For 7 crystals that contain niobium, the maximum zone-centre phonon frequency without LO shift, minimum optical phonon frequency and formation energy were calculated with PET-MAD-S 1.6+D3(BJ) using UPET 0.3.1, and the results are collected in the following table.

```
crystal     structure  max. phonon at Γ, no LO shift (cm⁻¹)  min. optical phonon at Γ (cm⁻¹)  formation energy (eV/atom)
NbP            I4_1md                                   372                           180.88                     −1.1476
Nb4As3P            C2                                   349                           124.56                     −0.9038
NbReMoS6           Cm                                   415                           108.99                     −1.0184
ScNbF8           Amm2                                   721                            79.30                     −3.6490
NbAlAs2Br2         Pm                                   320                            67.88                     −0.5815
Rb2TaNbS6       Fm-3m                                   464                           −88.13                     −1.2912
Na2TaNbS6       Fm-3m                                   494                          −108.89                     −1.0854
```

The highest formation energy in the table belongs to NbAlAs2Br2 (−0.5815 eV/atom), while ScNbF8 has the lowest (−3.6490 eV/atom). Crystals with a higher formation energy tend to have a lower maximum zone-centre phonon frequency without LO shift, although the relation is not strict. The comparison of NbReMoS6 with NbP runs against this pattern. Although NbReMoS6 has a higher formation energy (−1.0184 eV/atom versus −1.1476 eV/atom), its maximum zone-centre phonon frequency without LO shift of 415 cm⁻¹ is higher than that of NbP (372 cm⁻¹). By convention, the table gives imaginary phonon frequencies as negative values. When a structure has an imaginary frequency, it is not stable in that form.